# Band gap and mean nearest-neighbour distance calculated for single layers

Calculated values of the band gap and mean nearest-neighbour distance are reported for 15 single layers. GPAW was used throughout, with PBE as the method.

```
crystal        band gap (eV)  mean nearest-neighbour distance (Å)
Zr3HfSn4Se8S8            0.0                                 2.59
GeSnTe4                  0.0                                 2.87
MnAlGaS4                 0.0                                 2.32
NbWMo2Se3S5              0.0                                 2.45
TaNbSe2S2                0.0                                 2.52
TaMoTe4                  0.0                                 2.75
S3Br                     0.2                                 2.08
Si3SnSe4S4               0.2                                 2.43
SiGeSn2Se6S2             0.4                                 2.51
Ge6As5P                  1.4                                 2.45
W3Se5S                   1.6                                 2.49
HgSnBr6                  1.9                                 2.69
MgHgBr4                  2.2                                 2.74
Mg3CdI8                  2.5                                 2.96
GeO2                     3.0                                 1.80
```

For the crystals in the table, the band gap gives no clear indication of the mean nearest-neighbour distance. The 8 crystals that contain sulfur have a mean band gap of 0.3 eV, compared with 1.6 eV for the others.